The table lists the ionisation energy, electron affinity and minimum direct gap of 12 films that contain lithium, calculated with LDA in SIESTA. All structures were first relaxed with PBEsol.

```
crystal            crystal structure    film  ionisation energy (eV)  electron affinity (eV)  minimum direct gap (eV)
Li2ZrF6(10-10)                 P-31m  17.2 Å                     8.9                     2.3                      6.7
LiTaO3(100)                     Cmcm   6.6 Å                     8.1                     4.0                      4.1
LiNbO3(11-20)                    R3c   7.7 Å                     7.4                     4.8                      2.6
LiGaS2(100)                   Pmn2_1   5.7 Å                     6.2                     4.1                      2.2
Li3SbO4(100)                  I4/mmm   6.2 Å                     6.0                     4.6                      1.4
Li4TaAlO6(010)                  Amm2   5.2 Å                     5.5                     2.4                      3.1
NaLiS2(010)                     C2/m   9.2 Å                     4.9                     3.7                      1.4
NaLi2H3(10-10)                 P-3m1   5.3 Å                     4.6                     2.1                      3.1
Na3LiS4(11-20)                 P-6m2   4.3 Å                     3.9                     2.3                      1.6
LiGaGe(11-20)                 P6_3mc   4.2 Å                     3.7                     3.5                      0.2
Li4CuAuSb2(11-20)                R3m   9.0 Å                     3.4                     3.3                      0.2
NaLi5P2(11-20)                  P3m1   4.3 Å                     2.7                     1.9                      0.8
```

- The minimum direct gap tends to be larger where the ionisation energy is higher.
- Li3SbO4(100) and NaLi2H3(10-10) go against this. Li3SbO4(100) has the higher ionisation energy (6.0 eV against 4.6 eV), yet its minimum direct gap is smaller: 1.4 eV against 3.1 eV.
- A further counterexample is LiGaS2(100) compared with Li4TaAlO6(010). Its ionisation energy is higher (6.2 eV against 5.5 eV), and its minimum direct gap is nevertheless smaller (2.2 eV against 3.1 eV).
- For the 4 crystals that contain sodium, the ionisation energy averages 4.0 eV. For the remaining crystals it averages 6.2 eV.
- The ionisation energy is highest for Li2ZrF6(10-10) (8.9 eV) and lowest for NaLi5P2(11-20) (2.7 eV).